This table reports calculated surface energy, mean nearest-neighbour distance and band gap for 15 films that contain sodium. The calculations used r2SCAN in VASP.

```
crystal          crystal structure    film  surface energy (J/m²)  mean nearest-neighbour distance (Å)  band gap (eV)
NaF(001)                 rock salt  11.4 Å                   0.37                               2.2828           6.66
RbNaF2(110)                 P4/mmm   7.9 Å                   0.05                               2.4367           5.22
NaBrO3(001)                  P2_13  13.3 Å                   0.23                               1.8046           4.99
NaI(001)                 rock salt  12.8 Å                   0.13                               3.1847           4.56
NaYS2(11-20)                  R-3m   3.9 Å                   0.77                               2.6068           3.59
Cs2NaInCl6(110)              Fm-3m  11.1 Å                   0.24                               2.7522           3.57
Na2TeO3(100)                  Pma2  15.9 Å                   0.41                               2.0290           2.94
NaNO2(110)                    Imm2  11.9 Å                   0.17                               1.5478           2.79
Na2CuF4(010)                P2_1/c   4.6 Å                   0.42                               1.9844           2.37
Na3BiO4(010)                  P2/c  13.4 Å                   0.71                               2.1827           1.48
NaZnSb(100)                 P4/nmm   4.4 Å                   0.40                               2.7609           0.74
NaCO2(001)                  P2_1/c  20.8 Å                   1.90                               1.5204           0.00
NaCrSe2(11-20)                R-3m   3.7 Å                   0.56                               2.5385           0.00
Th3Na(111)              Cu3Au type  14.3 Å                   0.84                               3.4420           0.00
NaAlGe(100)                 P4/nmm   6.2 Å                   0.71                               2.7278           0.00
```

In most cases, the surface energy is lower where the band gap is larger. Comparing NaYS2(11-20) with NaZnSb(100) gives a counterexample. The band gap of NaYS2(11-20) (3.59 eV) exceeds that of NaZnSb(100) (0.74 eV), while the surface energy of NaYS2(11-20) (0.77 J/m²) is higher than that of NaZnSb(100) (0.40 J/m²).